Results for crystals of space group Ibam: lattice parameter c, minimum direct gap and lattice parameter b

The table below lists the lattice parameter c, minimum direct gap and lattice parameter b of 10 crystals of space group Ibam. All values were calculated with r2SCAN+D3(BJ) in VASP.

\begin{tabular}{lrrr}
\hline
crystal & c (Å) & minimum direct gap (eV) & b (Å) \\
\hline
SnS2 & 6.442 & 2.484 & 8.6462 \\
GeS2 & 5.850 & 2.349 & 8.9045 \\
GeSe2 & 6.132 & 1.329 & 9.1717 \\
SnSe2 & 6.651 & 1.847 & 9.3147 \\
SiTe2 & 6.437 & 0.499 & 9.5513 \\
SiS2 & 5.512 & 3.509 & 9.5800 \\
SiSe2 & 5.837 & 2.293 & 9.6736 \\
BeCl2 & 5.201 & 7.326 & 9.6869 \\
BeBr2 & 5.526 & 6.124 & 10.4013 \\
BeI2 & 6.025 & 4.583 & 11.3902 \\
\hline
\end{tabular}

The table shows a tendency for the lattice parameter c to decrease as the minimum direct gap increases, such that crystals with a larger minimum direct gap mostly have a smaller lattice parameter c. A counterexample is provided by SnS2 and GeSe2. With a minimum direct gap of 2.484 eV, SnS2 exceeds the 1.329 eV of GeSe2 in this respect, yet its lattice parameter c is larger: 6.442 Å, as opposed to 6.132 Å for GeSe2. A comparison of averages gives a mean minimum direct gap of 6.011 eV for the 3 crystals that contain beryllium, against 2.044 eV for all other entries.